**Computed distance to the site's neighbours and change in volume per atom for point defects in crystals that contain gallium**

Calculations with PBEsol in GPAW 26.7.0 provided the distance to the site's neighbours and change in volume per atom of 10 point defects in crystals that contain gallium, which are listed in the table below.

| crystal | crystal structure | defect | mean distance to neighbours (Å) | change in volume (%) |
|---|---|---|---|---|
| Ga3Fe | P4_2/mnm | 25% Mn | 2.454 | 0.80 |
| AlGa2As3 | Cm | 8.33% S | 2.477 | 0.20 |
| Ga3CuAs2Te2 | P-4m2 | S-doped, cell of 32 atoms | 2.493 | 0.29 |
| AlGa4As5 | Imm2 | Ge-doped, cell of 30 atoms | 2.502 | 1.13 |
| AlGa4InAs6 | P3m1 | 4.17% S | 2.512 | 0.38 |
| Ga2SbAs | P-4m2 | 25% Sn | 2.585 | -0.10 |
| Ga4InSb5 | Cm | 25% Zn | 2.609 | -1.45 |
| YScGaAu | P-43m | Ti-doped, cell of 32 atoms | 2.748 | -1.73 |
| GaSb | zinc blende | Pb-doped, cell of 32 atoms | 2.886 | 3.04 |
| AlGa | R-3m | Sn-doped, cell of 32 atoms | 2.969 | 1.94 |

No clear trend connects the distance to the site's neighbours with the change in volume per atom among these crystals. Among these crystals, Pb-doped GaSb has the largest change in volume per atom, at 3.04 %, and Ti-doped YScGaAu the smallest, at -1.73 %.